Calculated density and formation energy of crystals that contain tungsten

Using PET-OMAD-S calculations run in UPET, the density and formation energy were determined for 11 crystals that contain tungsten. The results are shown below.

```
crystal         density (g/cm³)  formation energy (eV/atom)
Na7W (Pm-3)               2.562                       0.897
WMoSi4 (P2)               8.182                      -0.483
NbWMo5 (Fmm2)            11.458                      -0.021
ZrW2N3 (P-3m1)           13.212                      -0.621
TaWN2 (P3m1)             13.357                      -0.523
NbW (P3m1)               13.433                       0.380
WMo (Pmm2)               14.968                      -0.003
W6C5 (C2/m)              16.341                       0.054
W2C (Pnnm)               17.082                      -0.076
W5Mo (C2/m)              17.959                      -0.002
TaW (P2/m)               18.265                      -0.035
```

Among all entries, the highest density is found for TaW and the lowest density for Na7W, with values of 18.265 g/cm³ and 2.562 g/cm³ respectively. Neither a rising nor a falling tendency of the density with the formation energy can be made out in these data.